## Point defects in crystals that contain selenium and their density of states near the Fermi level and substitution energy

This table collects calculated density of states near the Fermi level and substitution energy for 15 point defects in crystals that contain selenium, obtained with PBE+D3(BJ) as implemented in GPAW.

```
crystal,crystal structure,defect,DOS within 0.4 eV of the Fermi level (states/eV per atom),substitution energy (eV)
TiMoSe2S2,P-6m2,"N-doped, cell of 24 atoms",0.25,1.522
Hf2Te2SeS,P3m1,"As-doped, cell of 24 atoms",0.22,2.045
Sn2Te2SeS,P3m1,"Bi-doped, cell of 24 atoms",0.36,0.088
Pt2Se3S,P3m1,"P-doped, cell of 24 atoms",0.23,0.281
Pt3TeSe5,P3m1,"Bi-doped, cell of 36 atoms",0.33,0.271
ZrSnTeSe3,P3m1,"Bi-doped, cell of 24 atoms",0.25,0.815
NbWTe2Se2,P3m1,"Sb-doped, cell of 24 atoms",0.46,0.841
NbWSeS3,P3m1,"Br-doped, cell of 24 atoms",0.31,0.748
TaNbTe2Se2,P-6m2,"Ga-doped, cell of 24 atoms",0.73,3.036
Sc2CuSeS3,P-6m2,"As-doped, cell of 28 atoms",0.40,1.820
Pt4Te3Se5,P3m1,"Cl-doped, cell of 36 atoms",0.35,0.388
NbMoSe4,P-6m2,"W-doped, cell of 24 atoms",0.40,0.348
TaWSe2S2,P-6m2,"Ga-doped, cell of 24 atoms",0.30,3.701
Hf2Te3Se,P3m1,"Cl-doped, cell of 24 atoms",0.46,-0.542
HfTiSe4,P-3m1,"Zr-doped, cell of 24 atoms",0.21,-0.744
```

The substitution energy and the density of states near the Fermi level show no clear relation in this table. The substitution energy ranges from -0.744 eV for Zr-doped HfTiSe4 to 3.701 eV for Ga-doped TaWSe2S2.

Each defect is neutral, and its energy is given for atoms exchanged with the pure elements.